In this section we look at 9 crystals that contain sulfur, whose minimum direct gaps were calculated with LDA in GPAW with local orbitals and are given in the table below. Before these calculations were made, the crystal structures had been relaxed with a different method, r2SCAN. Unlike the other columns, the mean atomic mass is not calculated but simply read off from the formula.

| crystal | structure | minimum direct gap (eV) | mean atomic mass (u) |
|---|---|---|---|
| Pb2SeS | P-4m2 | 0.7 | 131.36 |
| CdPbTeS | R3m | 0.8 | 119.82 |
| SnPbSeS | Amm2 | 0.7 | 109.24 |
| Mg3Zn2Pb3S8 | C2/m | 1.3 | 67.61 |
| CdZnS2 | Cm | 1.2 | 60.48 |
| RbYS2 | R-3m | 3.0 | 59.62 |
| Ca2SeS | P-4m2 | 2.9 | 47.80 |
| Mg2SeS | R-3m | 2.5 | 39.91 |
| BeSO4 | I-4 | 7.3 | 17.51 |

We can see a general tendency here: where the mean atomic mass is higher, the minimum direct gap is mostly smaller. The tendency does not hold for RbYS2 and Mg2SeS. With a higher mean atomic mass (59.62 u against 39.91 u), RbYS2 still has a larger minimum direct gap (3.0 eV against 2.5 eV). Averaging over the 4 crystals that contain lead, we obtain a minimum direct gap of 0.9 eV, whereas the rest of the table gives 3.4 eV.